## Volume per atom, Drude plasma energy and product of resistivity and mean free path of crystals of space group Pmm2

For 7 crystals of space group Pmm2 we compute the volume per atom, Drude plasma energy and product of resistivity and mean free path with r2SCAN, using the unnamed code, and collect the results in the table below.

\begin{tabular}{lrrr}
\hline
crystal & volume per atom (Å³) & Drude plasma energy (eV) & resistivity × mean free path (×10⁻¹⁶ Ω m²) \\
\hline
TiTaCN & 10.76 & 3.79 & 11.4 \\
AgPtMo2 & 15.55 & 4.73 & 11.8 \\
TiNbN2 & 10.29 & 3.85 & 11.3 \\
HfNbN2 & 11.37 & 4.06 & 11.6 \\
Mo2SiC & 12.83 & 4.38 & 12.5 \\
W2SiC & 13.07 & 3.74 & 14.9 \\
NiIrSi2 & 12.47 & 4.79 & 14.8 \\
\hline
\end{tabular}

The volume per atom spans a range from 10.29 Å³ for TiNbN2 to 15.55 Å³ for AgPtMo2. Crystals with a larger product of resistivity and mean free path mostly have a larger volume per atom as well. NiIrSi2 and AgPtMo2 depart from the trend. With a product of resistivity and mean free path of 14.8 ×10⁻¹⁶ Ω m², NiIrSi2 exceeds AgPtMo2 (11.8 ×10⁻¹⁶ Ω m²), yet the volume per atom of NiIrSi2, 12.47 Å³, is smaller than that of AgPtMo2, 15.55 Å³. A mean volume per atom of 10.81 Å³ characterizes the 3 crystals that contain nitrogen, compared with 13.48 Å³ for the others.